This table covers 9 point defects in crystals that contain oxygen. Their outward shift of the neighbours, defect formation energy and maximum shift of a host atom were calculated in MACE at the MACE-MPA-0 level.

```
crystal,crystal structure,defect,mean outward shift of neighbours (Å),defect formation energy (eV),max. shift of a host atom (Å)
ZrNbO4,P-4m2,"O vacancy (4-fold site), cell of 23 atoms",-0.4,4.78,0.36
ZnAl4CdO8,Cm,"O vacancy (site 8 of 8), cell of 27 atoms",-0.1,3.03,0.45
AlGaO3,R3c,"Ga-on-Al antisite, cell of 40 atoms",0.1,3.05,0.07
CsAlO2,Fd-3m,"Al vacancy, cell of 31 atoms",0.3,12.16,0.98
Al2SiO5,P-1,"Si vacancy (site 1 of 2), cell of 31 atoms",0.2,14.77,0.35
AlIn3O6,R3,"O vacancy (site 1 of 2), cell of 39 atoms",-0.1,4.24,0.47
HfSiO4,Cmmm,"O vacancy (next to 1 Hf and 2 Si), cell of 23 atoms",0.3,5.56,0.47
Zn3TeO6,R3,"Zn vacancy (site 1 of 3), cell of 39 atoms",0.1,4.45,0.21
ZrHfTiGeO8,I-4,"O vacancy (next to 1 Ti), cell of 23 atoms",0.2,5.14,0.23
```

Broadly, a higher defect formation energy goes with a larger outward shift of the neighbours in this set. Despite a defect formation energy of 4.78 eV, higher than the 3.05 eV of the Ga-on-Al antisite in AlGaO3, the O vacancy in ZrNbO4 has an outward shift of the neighbours of -0.4 Å, which is smaller than the 0.1 Å of the Ga-on-Al antisite in AlGaO3.

Here too the tendency fails, for the Si vacancy in Al2SiO5 and the O vacancy in HfSiO4. The Si vacancy in Al2SiO5 has the higher defect formation energy (14.77 eV against 5.56 eV), and still its outward shift of the neighbours is smaller (0.2 Å against 0.3 Å for the O vacancy in HfSiO4). In this set, the defect formation energy is highest for the Si vacancy in Al2SiO5 (14.77 eV) and lowest for the O vacancy in ZnAl4CdO8 (3.03 eV). All defects are taken as neutral. Their energies refer to atoms exchanged with the pure elements.